## A comparison of mean nearest-neighbour distance, maximum zone-centre phonon frequency without LO shift and bulk modulus across crystals of space group Pm

Here we consider 12 crystals of space group Pm and report their mean nearest-neighbour distance, maximum zone-centre phonon frequency without LO shift and bulk modulus, which were calculated at the PET-OMAD-S level with UPET.

```
crystal,mean nearest-neighbour distance (Å),"max. phonon at Γ, no LO shift (cm⁻¹)",bulk modulus (GPa)
Al3InP4,2.38,436.13,77
Al2GaInSb4,2.67,315.34,49
Ti3Al4Pt,2.67,373.87,124
Ta2Nb2Si3Ge,2.62,422.25,172
Si7GeSn4,2.43,471.10,64
Zn2Pb2Te3S,2.64,258.60,38
Al5GaN6,1.90,770.69,192
Sc4AlGa3N8,1.97,707.99,129
Pt4Si3Ge,2.43,401.34,180
Si2GeSn3N8,1.84,954.02,145
Al3In3Sb5As,2.65,325.35,47
Ga2In4AsP5,2.45,348.40,66
```

Crystals with a higher maximum zone-centre phonon frequency without LO shift tend to have a higher bulk modulus as well. Not every pair follows this pattern. Although Si7GeSn4 has a higher maximum zone-centre phonon frequency without LO shift than Ti3Al4Pt, 471.10 cm⁻¹ versus 373.87 cm⁻¹, its bulk modulus of 64 GPa is lower than that of Ti3Al4Pt, which is 124 GPa. Another exception is found in Sc4AlGa3N8 and Pt4Si3Ge. Here Sc4AlGa3N8 has the higher maximum zone-centre phonon frequency without LO shift, 707.99 cm⁻¹ against 401.34 cm⁻¹ for Pt4Si3Ge, while its bulk modulus of 129 GPa is lower than that of Pt4Si3Ge, which is 180 GPa. Among these crystals, Al5GaN6 has the highest bulk modulus, at 192 GPa, while Zn2Pb2Te3S has the lowest, at 38 GPa. The 4 crystals that contain indium have a mean bulk modulus of 60 GPa, compared with 130 GPa for the rest. The calculations leave open whether all of these crystals can be made. Several exist, so far, only on paper.